Calculations with HSE06 in the unnamed plane-wave code gave the maximum zone-centre phonon frequency without LO shift, transverse speed of sound and longitudinal speed of sound listed here for 11 crystals of space group Cmmm.

| crystal | max. phonon at Γ, no LO shift (cm⁻¹) | transverse speed of sound (km/s) | longitudinal speed of sound (km/s) |
|---|---|---|---|
| AlMoO4 | 886.02 | 5.4 | 9.343 |
| ScWO4 | 867.34 | 3.8 | 7.150 |
| InWO4 | 840.68 | 3.3 | 6.373 |
| InMoO4 | 820.75 | 3.8 | 7.252 |
| LaWO4 | 812.34 | 2.7 | 5.798 |
| Zr3VC4 | 757.66 | 5.4 | 8.810 |
| HfTi2N | 654.80 | 3.7 | 6.226 |
| La4TeSO4 | 546.48 | 2.2 | 4.278 |
| Al4Ni3Pt | 376.54 | 2.5 | 5.527 |
| Al3Rh5 | 374.58 | 3.4 | 6.298 |
| Al4Ni3Ag | 363.03 | 3.2 | 6.136 |

Where the longitudinal speed of sound was higher, the maximum zone-centre phonon frequency without LO shift was usually higher too. This did not hold for Zr3VC4 and InWO4. Zr3VC4 had a higher longitudinal speed of sound (8.810 km/s, against 6.373 km/s for InWO4), and yet its maximum zone-centre phonon frequency without LO shift was lower: 757.66 cm⁻¹ against 840.68 cm⁻¹.

Averaged over the 6 crystals that contain oxygen, the maximum zone-centre phonon frequency without LO shift was 795.60 cm⁻¹, compared with 505.32 cm⁻¹ for the others. Although HfTi2N and Al4Ni3Ag were nearly equal in longitudinal speed of sound (6.226 km/s, 6.136 km/s), the maximum zone-centre phonon frequency without LO shift was 654.80 cm⁻¹ for HfTi2N and 363.03 cm⁻¹ for Al4Ni3Ag. Of all entries, the maximum zone-centre phonon frequency without LO shift was highest for AlMoO4 (886.02 cm⁻¹) and lowest for Al4Ni3Ag (363.03 cm⁻¹).